The table below lists the band gap, volume per atom and density of 11 crystals of space group P6_3mc, calculated with LDA in SIESTA. Band gaps calculated with LDA are usually smaller than the measured ones.

| crystal | band gap (eV) | volume per atom (Å³) | density (g/cm³) |
|---|---|---|---|
| SiGeO4 | 4.2 | 18.857 | 2.417 |
| NaLi2Sb | 0.8 | 21.562 | 3.054 |
| MgSe | 2.6 | 25.986 | 3.300 |
| TiSi2C3 | 1.1 | 11.060 | 3.505 |
| CuS | 0.0 | 16.567 | 4.791 |
| CdS | 1.2 | 24.081 | 4.981 |
| LiGaGe | 0.0 | 16.530 | 4.999 |
| NbSiC2 | 0.0 | 12.027 | 5.006 |
| SnTe2 | 0.0 | 29.985 | 6.902 |
| ZrTaAlC | 0.0 | 15.092 | 8.559 |
| MoN | 0.0 | 9.731 | 9.382 |

The density ranges from 2.417 g/cm³ for SiGeO4 up to 9.382 g/cm³ for MoN. In most cases, a crystal with a larger band gap has a lower density, though this should be read as a tendency rather than a strict rule. CdS is one case that doesn't fit. Its band gap of 1.2 eV is larger than the 0.8 eV of NaLi2Sb. Its density of 4.981 g/cm³ is higher than the 3.054 g/cm³ of NaLi2Sb. Among the crystals, 3 contain silicon. Their density averages 3.643 g/cm³, and that of the others averages 5.746 g/cm³.